Calculated gap between filled and empty levels and defect formation energy for point defects in crystals that contain silicon

The table holds calculated gap between filled and empty levels and defect formation energy. It covers 7 point defects in crystals that contain silicon. The calculations used PBEsol in Quantum ESPRESSO.

| crystal | crystal structure | defect | gap between filled and empty levels (eV) | defect formation energy (eV) |
|---|---|---|---|---|
| Si5Ge3 | Pmm2 | Ge vacancy (site 3 of 3), cell of 31 atoms | 0.000 | 3.38 |
| Si4Ge | C2 | Si interstitial, cell of 31 atoms | 0.000 | 3.37 |
| Si2Ge | P-3m1 | Si interstitial, cell of 25 atoms | 0.000 | 3.00 |
| SiPbC2 | P3m1 | Pb-on-Si antisite (site 1 of 2), cell of 32 atoms | 0.423 | 2.70 |
| HfZn4SiO8 | I-4 | Si interstitial, cell of 29 atoms | 1.505 | 2.15 |
| SiPbO3 | cubic perovskite | Si-on-Pb antisite, cell of 40 atoms | 1.636 | 1.50 |
| Si9Ge | I-4m2 | Ge-on-Si antisite (site 4 of 5), cell of 50 atoms | 0.394 | 0.03 |

Of the crystals listed, 4 contain germanium. Mean gap between filled and empty levels: 0.099 eV. Mean for the remainder: 1.188 eV. In most cases a higher defect formation energy goes with a smaller gap between filled and empty levels. This is a tendency, not a law. An exception: the Si interstitial in HfZn4SiO8 has a higher defect formation energy than the Ge-on-Si antisite in Si9Ge (2.15 eV against 0.03 eV). Its gap between filled and empty levels is larger all the same (1.505 eV against 0.394 eV). We treat neutral defects only. The reference for exchanged atoms is the pure elements.